Screening of crystals of space group F-43m: mean nearest-neighbour distance and refractive index

This table reports calculated mean nearest-neighbour distance and refractive index for 16 crystals of space group F-43m. All values come from PBE calculations performed in VASP.

```
crystal	mean nearest-neighbour distance (Å)	long-wavelength refractive index
CaSO4	1.604	1.354
CsRbSiF6	2.046	1.386
KAgSiF6	1.944	1.425
HfSiO4	1.684	1.494
HfSnO4	1.937	1.513
TlClO4	1.768	1.585
TiGeO4	1.761	1.629
CsRbSnCl6	2.758	1.647
BaBIF4	1.997	1.679
CsRbTiCl6	2.659	1.736
CsRbTeBr6	3.011	1.917
MgGa4CdO8	2.032	2.034
MgSc4ZnN4F4	2.058	2.181
BaSrLiReO6	2.117	2.186
BaSrZrTiO6	2.179	2.340
BaZrSnPbO6	2.260	2.360
```

The highest refractive index in the table belongs to BaZrSnPbO6, with 2.360. At the other end of the range lies CaSO4, with 1.354. Crystals with a higher refractive index tend to have a larger mean nearest-neighbour distance as well, although the trend is not without exceptions. TiGeO4 and CsRbSiF6 go against this tendency. TiGeO4 has the higher refractive index of the two (1.629 against 1.386). Yet its mean nearest-neighbour distance is smaller: 1.761 Å against 2.046 Å. Another departure is seen for MgSc4ZnN4F4 relative to CsRbSnCl6, where a higher refractive index of 2.181, against 1.647, is accompanied by a mean nearest-neighbour distance that is smaller (2.058 Å as opposed to 2.758 Å for CsRbSnCl6). The 4 crystals that contain barium have a mean refractive index of 2.141, compared with 1.658 for the remaining ones. For CsRbSnCl6 the refractive index is 1.647, for BaBIF4 it is 1.679, practically the same. Their mean nearest-neighbour distance, however, is 2.758 Å and 1.997 Å respectively.